For this numerical experiment the volume per atom and formation energy of 10 crystals that contain iron were calculated with MACE-MPA-0, using MACE, and the results are collected in the following table.

| crystal | volume per atom (Å³) | formation energy (eV/atom) |
|---|---|---|
| Fe2CoPtB4 (Pm) | 8.588 | -0.21 |
| Fe2Ge (P6_3/mmc) | 12.267 | -0.04 |
| FeNi3 (Cmmm) | 11.180 | -0.03 |
| FeCo3 (P-3m1) | 11.312 | 0.05 |
| MnFe2CoNi8 (Pmm2) | 11.266 | -0.09 |
| Zr6FeTe2 (P-62m) | 21.159 | -0.54 |
| FeCo3 (Fm-3m) | 11.422 | 0.03 |
| FePt3 (C2/m) | 14.969 | -0.16 |
| FeNi4 (C2/m) | 11.120 | -0.03 |
| Fe3Co2Ni7 (P-4m2) | 11.200 | -0.07 |

At the upper end of the formation energy values stands FeCo3 (P-3m1) with 0.05 eV/atom, and at the lower end stands Zr6FeTe2 with -0.54 eV/atom. Sorting the crystals by formation energy does not bring their volume per atom into any recognizable order.